Crystals that contain silicon: elastic constant C13 and effective hole mass

The table lists the elastic constant C13 and effective hole mass of 13 crystals that contain silicon. All values were calculated with r2SCAN in the unnamed plane-wave code.

```json
[
  {"crystal": "Si4GeSn (P3m1)", "C13 (GPa)": 34.27, "hole mass (mₑ)": 0.2},
  {"crystal": "Si11Sn (R3)", "C13 (GPa)": 33.24, "hole mass (mₑ)": 0.2},
  {"crystal": "Zn2SiSnP4 (I-4)", "C13 (GPa)": 60.62, "hole mass (mₑ)": 0.3},
  {"crystal": "Si13C (R3)", "C13 (GPa)": 45.54, "hole mass (mₑ)": 0.3},
  {"crystal": "Li2CdSiTe4 (I-4)", "C13 (GPa)": 24.10, "hole mass (mₑ)": 0.5},
  {"crystal": "Si4SnC5 (I-4m2)", "C13 (GPa)": 127.21, "hole mass (mₑ)": 0.5},
  {"crystal": "Si5SnC6 (P3m1)", "C13 (GPa)": 57.10, "hole mass (mₑ)": 0.6},
  {"crystal": "Si7GeC8 (P3m1)", "C13 (GPa)": 51.60, "hole mass (mₑ)": 0.6},
  {"crystal": "Ti2Pt2SiGe (P-4m2)", "C13 (GPa)": 140.88, "hole mass (mₑ)": 0.7},
  {"crystal": "LaNbSi2O8 (I-4m2)", "C13 (GPa)": 126.04, "hole mass (mₑ)": 1.3},
  {"crystal": "MgSiN2 (I-42d)", "C13 (GPa)": 161.08, "hole mass (mₑ)": 1.5},
  {"crystal": "ZrHfSi2O8 (I-4m2)", "C13 (GPa)": 155.07, "hole mass (mₑ)": 2.4},
  {"crystal": "LuNbSiGeO8 (I-4m2)", "C13 (GPa)": 144.93, "hole mass (mₑ)": 3.8}
]
```

Of all crystals listed, MgSiN2 has the highest elastic constant C13 (161.08 GPa). Li2CdSiTe4 has the lowest elastic constant C13 (24.10 GPa). In this table, effective hole mass and elastic constant C13 mostly rise together. A few crystals may depart from this.

The trend does not hold for Li2CdSiTe4 and Si4GeSn. Li2CdSiTe4 has a larger effective hole mass than Si4GeSn (0.5 mₑ and 0.2 mₑ). Its elastic constant C13 of 24.10 GPa is still lower than the 34.27 GPa of Si4GeSn. The mean elastic constant C13 is 142.01 GPa for the 3 crystals that contain oxygen. It is 73.56 GPa for all other crystals listed. Some of these crystals exist only on paper. Calculations of this kind do not show whether all of them can be made.